### Crystals of four elements: band gap and volume per atom

For 6 crystals of four elements, we calculated the band gap and volume per atom with vdW-DF-cx in Quantum ESPRESSO 7.5, and the results are gathered in the table below.

| crystal | structure | band gap (eV) | volume per atom (Å³) |
|---|---|---|---|
| GaInTl2Se4 | I-42m | 0.4 | 26.3 |
| CuBiSCl2 | Cmcm | 0.7 | 21.0 |
| HfNbPC | P4/mmm | 0.0 | 14.2 |
| CuBiTeCl2 | Cmcm | 1.0 | 24.6 |
| HfNbCN | P4/mmm | 0.0 | 11.3 |
| Cs2GaInSe4 | I-42m | 1.8 | 31.0 |

Crystals with a larger volume per atom mostly have a larger band gap as well, although this is a tendency rather than a strict rule. Compare GaInTl2Se4 with CuBiSCl2. Although the volume per atom of GaInTl2Se4 (26.3 Å³) is larger than that of CuBiSCl2 (21.0 Å³), the band gap of GaInTl2Se4 (0.4 eV) is smaller than that of CuBiSCl2 (0.7 eV). The volume per atom ranges from 11.3 Å³ for HfNbCN up to 31.0 Å³ for Cs2GaInSe4.